Sheets that contain iodine and their band gap, mean nearest-neighbour distance, ionisation energy and energy above the bulk

We calculated the band gap, mean nearest-neighbour distance, ionisation energy and energy above the bulk of 8 sheets that contain iodine with r2SCAN+rVV10, using VASP, and the results are listed below.

| crystal | form | band gap (eV) | mean nearest-neighbour distance (Å) | ionisation energy (eV) | energy above the bulk (J/m²) |
|---|---|---|---|---|---|
| Mg3ICl5 | single layer | 5.819 | 2.54 | 7.524 | 0.15 |
| PbI2 | 3 layers | 2.743 | 3.23 | 6.479 | 0.18 |
| CdI2 | 3 layers | 2.773 | 3.00 | 6.597 | 0.20 |
| GeI2 | 3 layers | 2.272 | 3.00 | 5.963 | 0.22 |
| ZrI2 | single layer | 0.539 | 2.94 | 4.341 | 0.23 |
| PbIF | 2 layers | 2.455 | 2.82 | 6.713 | 0.25 |
| ZrIN | 2 layers | 0.986 | 2.46 | 5.423 | 0.27 |
| TlI | 2 layers | 2.707 | 3.29 | 5.328 | 0.37 |

Among these crystals, Mg3ICl5 has the highest ionisation energy (7.524 eV) and ZrI2 the lowest (4.341 eV). If you compare pairs of crystals, the one with the higher ionisation energy mostly also has the larger band gap. Compare GeI2 with TlI: GeI2 has a higher ionisation energy (5.963 eV versus 5.328 eV), and still its band gap of 2.272 eV is smaller than the 2.707 eV of TlI.